With PET-OMat-S+D3(BJ) in UPET, we calculate the elastic constant C33 and density of 11 crystals of two elements and list them below.

```
crystal            C33 (GPa)  density (g/cm³)
VCl2 (CdI2 type)       13.93             3.24
NiO2 (R-3m)            24.32             4.75
MgI2 (CdI2 type)       24.94             4.60
SnSe2 (CdI2 type)      29.91             5.95
VBr2 (CdI2 type)       32.61             4.71
InSe (P6_3mc)          37.72             5.47
Sc2Se3 (R-3m)          53.94             4.63
Bi2Te3 (R-3m)          54.11             7.86
Ga2Te5 (I4/m)          62.53             6.09
Gd2O3 (P-3m1)         160.08             8.53
Lu2O3 (P-3m1)         188.18            10.66
```

The density and the elastic constant C33 mostly go up together in this table. SnSe2 and Sc2Se3 break the tendency. The density is higher for SnSe2 (5.95 g/cm³, against 4.63 g/cm³), while the elastic constant C33 is lower for SnSe2 (29.91 GPa, against 53.94 GPa). The 3 crystals that contain oxygen have a mean elastic constant C33 of 124.19 GPa, while the others average 38.71 GPa. The elastic constant C33 is highest for Lu2O3 and lowest for VCl2: 188.18 GPa against 13.93 GPa.